Calculations with AM05 in Elk supply the band gap and effective electron mass of 6 crystals of four elements, and these values make up the table below. All structures entered the calculations in the form obtained from an earlier relaxation with PBEsol. It should be kept in mind that the mean atomic mass follows from the formula alone and is not a computed result.

| crystal | structure | mean atomic mass (u) | band gap (eV) | electron mass (mₑ) |
|---|---|---|---|---|
| Ag2PbAsI | P3m1 | 124.95 | 0.4 | 0.123 |
| ScSnSe2I | I-4m2 | 89.70 | 0.6 | 0.192 |
| KLiSnN2 | P-4m2 | 38.55 | 0.7 | 0.216 |
| ScPbSe2I | I-4m2 | 107.40 | 0.9 | 0.248 |
| K2TaBiO6 | Fm-3m | 56.41 | 0.6 | 0.264 |
| Cs2AgAsCl6 | Fm-3m | 66.13 | 1.1 | 0.336 |

A larger effective electron mass is generally accompanied by a larger band gap in this table. The tendency does not hold in every case. Compare K2TaBiO6 and KLiSnN2: the former has the larger effective electron mass (0.264 mₑ against 0.216 mₑ), but its band gap is smaller (0.6 eV against 0.7 eV). Among these crystals, Cs2AgAsCl6 has the largest band gap and Ag2PbAsI the smallest.